Below are density, maximum zone-centre phonon frequency without LO shift, lattice parameter b and lattice parameter a of 13 crystals of space group I2_12_12_1, all computed with PET-OMAD-S in UPET.

| crystal | density (g/cm³) | max. phonon at Γ, no LO shift (cm⁻¹) | b (Å) | a (Å) |
|---|---|---|---|---|
| CaSiAsP | 3.2 | 493.74 | 6.7087 | 6.675 |
| GaCuTeS | 5.5 | 295.38 | 5.6585 | 5.604 |
| ZnSnSeC | 6.0 | 608.12 | 5.2287 | 5.195 |
| SiGePbN4 | 6.9 | 861.60 | 7.1953 | 6.854 |
| GeSeS | 4.1 | 373.19 | 5.7279 | 5.512 |
| MgSiAsP | 3.0 | 460.38 | 5.8724 | 5.770 |
| ZrSiGeN4 | 5.3 | 842.83 | 7.0744 | 5.980 |
| AlGaBiAs | 5.9 | 333.25 | 6.0202 | 6.008 |
| CdSiAsP | 4.6 | 454.72 | 5.8090 | 5.711 |
| SiGeSnN4 | 5.5 | 866.46 | 7.0277 | 6.755 |
| AlGaSbAs | 4.7 | 343.95 | 5.9105 | 5.907 |
| HfSiGeN4 | 7.2 | 856.54 | 6.9402 | 6.026 |
| ZnPbAsP | 6.3 | 319.69 | 5.8198 | 5.766 |

By and large, the crystals with the larger lattice parameter a are also those with the larger lattice parameter b. Compare CaSiAsP with ZrSiGeN4. With 6.675 Å, CaSiAsP has the larger lattice parameter a (against 5.980 Å), yet its lattice parameter b of 6.7087 Å is smaller than the 7.0744 Å of ZrSiGeN4. The largest lattice parameter a belongs to SiGePbN4 (6.854 Å), the smallest to ZnSnSeC (5.195 Å). The 4 crystals that contain nitrogen have a mean lattice parameter a of 6.404 Å. The others average 5.794 Å.